For 9 crystals of four elements, the longitudinal speed of sound, density and volume per atom are given in the following table. The values were obtained from calculations with PET-OMAD-S+D3(BJ) in UPET.

```
crystal      structure  longitudinal speed of sound (km/s)  density (g/cm³)  volume per atom (Å³)
ScGa2In3N6        C2/m                                6.72             7.66                 11.07
Zr3HfSi4Se4       I4mm                                5.77             7.09                 17.19
YSc2In2N5          R3m                                7.13             6.61                 12.02
GaAg2BTe4          I-4                                3.62             6.48                 25.84
Zr3HfPb4S12         Pm                                3.49             6.47                 21.38
Zn2Cd2Te3Se         C2                                3.56             5.99                 28.33
Y2Al3GaN6         P3m1                                8.20             5.60                 10.20
In5SbAs2P2       I-4m2                                4.09             5.51                 27.35
SiGe4SnN8           Pm                                6.70             5.30                 12.30
```

Of all crystals in the table, Y2Al3GaN6 has the highest longitudinal speed of sound, 8.20 km/s, while Zr3HfPb4S12 has the lowest longitudinal speed of sound, 3.49 km/s. In general, the longitudinal speed of sound tends to be lower where the volume per atom is larger. This is a tendency, not a strict rule. An exception to this tendency is formed by In5SbAs2P2 and Zr3HfPb4S12. The volume per atom of In5SbAs2P2 is larger (27.35 Å³ against 21.38 Å³), yet its longitudinal speed of sound (4.09 km/s) is higher than that of Zr3HfPb4S12 (3.49 km/s). For the 4 crystals that contain nitrogen, the longitudinal speed of sound averages 7.19 km/s. The remaining crystals average 4.11 km/s.